For 7 crystals of space group Ccce that contain tin I have computed the lattice parameter b, formation energy and lattice parameter c with PBEsol, using VASP. The results are collected in the table below.

```
crystal    b (Å)  formation energy (eV/atom)  c (Å)
GaSn4    12.2054                       0.033  6.531
AgSn4    11.7598                      -0.024  6.451
CuSn4    11.8283                      -0.026  6.277
AuSn4    11.7393                      -0.127  6.449
NiSn4    11.3925                      -0.172  6.240
IrSn4    11.3070                      -0.245  6.324
PdSn4    11.4354                      -0.297  6.410
```

Looking down the table, I see that the crystals with a higher formation energy mostly show a larger lattice parameter b too. I note an exception in AgSn4 and CuSn4. Although AgSn4 has a higher formation energy (-0.024 eV/atom) than CuSn4 (-0.026 eV/atom), its lattice parameter b of 11.7598 Å is smaller than the 11.8283 Å found for CuSn4. The series CuSn4 11.8283 Å, AgSn4 11.7598 Å, AuSn4 11.7393 Å differs in a single element, taken from successive rows of one group, and the lattice parameter b drops steadily along it.